The electron affinity and ionisation energy shown for these 10 films that contain zirconium come from PBEsol calculations run in SIESTA 5.4.2. The crystal structures were relaxed with r2SCAN beforehand.

```
crystal           crystal structure    film  electron affinity (eV)  ionisation energy (eV)
ZrSiO4(110)                I4_1/amd   9.4 Å                    3.65                   7.722
ZrO2(100)                    Pca2_1  10.5 Å                    3.71                   7.178
ZrSiGe2O8(100)                 Cmmm   9.3 Å                    5.92                   6.893
ZrHfO4(010)                      Pc  15.1 Å                    3.40                   6.880
Zr2HfS6(11-20)                P-3m1   7.0 Å                    4.76                   5.799
BaZrS3(100)                    Pnma  10.6 Å                    4.78                   5.649
ZrHfSe4(010)                 P2_1/m   5.9 Å                    4.29                   4.896
ZrSeO(100)                   P4/nmm   5.5 Å                    4.03                   4.878
ZrSiSe(100)                  P4/nmm   7.2 Å                    4.53                   4.648
Zr2TaSiC4(11-20)               P3m1   6.8 Å                    2.94                   3.043
```

Across these crystals, the ionisation energy gives no clear guide to the electron affinity. At 7.722 eV, the ionisation energy of ZrSiO4(110) is the highest in the table. That of Zr2TaSiC4(11-20), at 3.043 eV, is the lowest.